I ran WC calculations in SIESTA for 7 crystals that contain manganese, and the table collects the resulting Fermi velocity and maximum atomic spin moment. All structures were first relaxed with PBEsol, and the calculations start from those.

```
crystal,structure,mean Fermi velocity (×10⁵ m/s),max. spin moment of an atom (μB)
Mn3Ge,Cu3Au type,1.88,1.692
VMnPbAs,P3m1,1.79,2.774
Mn2PtMo,F-43m,2.48,3.161
Mn2CuPt,F-43m,2.54,3.564
LuMnRh2,Heusler,3.17,3.701
Mn2PdPt,F-43m,3.24,3.790
MnS,wurtzite,1.44,4.538
```

The maximum atomic spin moment tells me little about the Fermi velocity here. The two do not seem to be related in any clear way.